### Calculated maximum zone-centre phonon frequency without LO shift and density of crystals that contain tin

Listed below are 9 crystals that contain tin together with their maximum zone-centre phonon frequency without LO shift and density, as calculated with r2SCAN in VASP 6.6.1.

```
crystal     structure  max. phonon at Γ, no LO shift (cm⁻¹)  density (g/cm³)
Pd3Sn      Cu3Au type                                198.33             11.3
GaSnPbH          P3m1                               1354.40              7.7
Zr3Sn           Pm-3n                                236.89              7.3
Si2SnPbO8        Cmmm                                825.38              6.9
PbSnS2         P4/mmm                                126.16              6.3
GeSn2C          P-4m2                                479.66              6.1
SiSn2Pb         P-4m2                                306.19              6.1
Si3Ge2Sn         P3m1                                470.78              4.2
Si11Sn          P-4m2                                503.93              2.8
```

In this table, the density and the maximum zone-centre phonon frequency without LO shift show no clear relation to each other.